The table below lists the net spin moment per atom and ionisation energy of 7 single layers, all calculated with PBE in GPAW. Relaxed structures were taken from a prior step with rev-vdW-DF2.

<table>
<tr><th>crystal</th><th>net moment per atom (μB)</th><th>ionisation energy (eV)</th></tr>
<tr><td>MnGeP2Se6</td><td>0.500</td><td>5.0</td></tr>
<tr><td>VTe2</td><td>0.326</td><td>5.0</td></tr>
<tr><td>MnPtS4</td><td>0.500</td><td>6.1</td></tr>
<tr><td>MnSnCl6</td><td>0.625</td><td>6.1</td></tr>
<tr><td>CrBr3</td><td>0.750</td><td>6.2</td></tr>
<tr><td>FeBr3</td><td>1.250</td><td>6.4</td></tr>
<tr><td>TiNiCl6</td><td>0.250</td><td>6.9</td></tr>
</table>

Judging from these values, net spin moment per atom and ionisation energy are not related in any evident manner. The net spin moment per atom spans from 0.250 μB for TiNiCl6 up to 1.250 μB for FeBr3.